### Maximum zone-centre phonon frequency without LO shift, mean nearest-neighbour distance, density of states near the Fermi level and elastic constant C44 for a set of crystals that contain silver

Calculations with PBE in VASP 6.6.1 were carried out for 7 crystals that contain silver, and the resulting maximum zone-centre phonon frequency without LO shift, mean nearest-neighbour distance, density of states near the Fermi level and elastic constant C44 are collected in the table.

| crystal | structure | max. phonon at Γ, no LO shift (cm⁻¹) | mean nearest-neighbour distance (Å) | DOS within 0.2 eV of the Fermi level (states/eV per atom) | C44 (GPa) |
|---|---|---|---|---|---|
| ScAg | CsCl type | 158 | 2.9778 | 0.9 | 43 |
| Ag3Hg | Cu3Au type | 133 | 2.9919 | 0.3 | 32 |
| InAgAu3 | P3m1 | 142 | 2.7844 | 0.3 | 8 |
| Co3Ag | Cu3Au type | 244 | 2.6126 | 1.2 | 104 |
| AlAgTe2 | P-3m1 | 263 | 2.8964 | 0.2 | 6 |
| TaAg3 | Cu3Au type | 129 | 2.9458 | 1.9 | 48 |
| AgAuPb2 | Heusler | 68 | 3.1696 | 0.4 | 12 |

A higher elastic constant C44 mostly goes together with a higher density of states near the Fermi level in this table. Exceptions exist, such as Ag3Hg compared with AgAuPb2. The elastic constant C44 of Ag3Hg (32 GPa) is higher than that of AgAuPb2 (12 GPa), but its density of states near the Fermi level (0.3 states/eV per atom) is lower than 0.4 states/eV per atom. The lowest density of states near the Fermi level is obtained for AlAgTe2 (0.2 states/eV per atom) and the highest density of states near the Fermi level for TaAg3 (1.9 states/eV per atom).